For this exercise we calculated the formation energies of 10 crystals that contain tellurium with PBE, using VASP 6.6.1, and collected the results in the table. The column with the mean atomic mass comes straight from the formula, not from the calculations.

| crystal | mean atomic mass (u) | formation energy (eV/atom) |
|---|---|---|
| VTeO (Cmmm) | 65 | −1.17 |
| Cd3SnTe4 (I4/mmm) | 121 | −0.29 |
| GeSn3Te4 (Pm-3m) | 117 | −0.21 |
| P2TeO8 (Pnnm) | 29 | −1.51 |
| ScTe (NiAs type) | 86 | −1.17 |
| TeO3 (Pnma) | 44 | −0.80 |
| ScGeBiTe2Se2 (Pmm2) | 106 | −0.55 |
| GaInTeSe (P4_2/mcm) | 98 | −0.38 |
| In2TeN (R-3m) | 93 | 0.31 |
| Zn3Cd3Te2Se2S2 (Pc) | 84 | −0.58 |

Of the crystals in the table, In2TeN has the highest formation energy, 0.31 eV/atom, and P2TeO8 has the lowest, −1.51 eV/atom. Compare the formation energy with the mean atomic mass: where one is higher, the other is usually higher too. The tendency does not hold for In2TeN and Cd3SnTe4. The formation energy of In2TeN is higher, 0.31 eV/atom against −0.29 eV/atom, but its mean atomic mass, 93 u, is lower than that of Cd3SnTe4, 121 u.